### The distance to the site's neighbours and gap between filled and empty levels of point defects in crystals that contain manganese

The distance to the site's neighbours and gap between filled and empty levels of 7 point defects in crystals that contain manganese are listed below. They were computed with VASP, using r2SCAN.

| crystal | crystal structure | defect | mean distance to neighbours (Å) | gap between filled and empty levels (eV) |
|---|---|---|---|---|
| MnGa2S4 | I-4 | Pb-doped, cell of 35 atoms | 2.668 | 0.61 |
| MnSbS2Br | C2/m | 25% Cr | 2.619 | 0.41 |
| MnH4Cl2O2 | C2/m | S-doped, cell of 36 atoms | 2.198 | 0.28 |
| MgMnO3 | R-3 | Sn-doped, cell of 40 atoms | 2.067 | 0.00 |
| Sr2MnO4 | I4/mmm | Fe-doped, cell of 28 atoms | 1.927 | 0.00 |
| V2Mn2O7 | C2/m | 25% Ti | 1.849 | 0.10 |
| VMnCuO4 | Cmcm | Ti-doped, cell of 28 atoms | 1.834 | 0.00 |

The table shows a link between the two properties. A larger distance to the site's neighbours mostly comes with a larger gap between filled and empty levels. Sn-doped MgMnO3 does not fit the pattern when set beside V2Mn2O7 with 25% Ti. Its distance to the site's neighbours is larger (2.067 Å against 1.849 Å). Its gap between filled and empty levels is smaller (0.00 eV against 0.10 eV).